**Computed band gap and effective hole mass of crystals of space group R-3**

The band gap and effective hole mass of 6 crystals of space group R-3 were determined by WC calculations in FLEUR MaX-R8.1 and are presented below. The crystal structures entering these calculations had been optimized with PBE.

```
crystal    band gap (eV)  hole mass (mₑ)
BePdF6             1.476            3.07
La2AlBiO6          1.944            2.01
Li2TaNbO6          2.776            1.81
Li2TaSbO6          2.885            2.22
La2GaInO6          3.009            1.57
La2YGaO6           4.230            1.29
```

A larger band gap is, for the most part, accompanied by a smaller effective hole mass. This tendency is not without exceptions. Although Li2TaSbO6 has the larger band gap (2.885 eV against 1.944 eV for La2AlBiO6), its effective hole mass of 2.22 mₑ is larger than that of La2AlBiO6, 2.01 mₑ. The 3 crystals that contain lanthanum have a mean effective hole mass of 1.62 mₑ, compared with 2.37 mₑ for the remaining entries.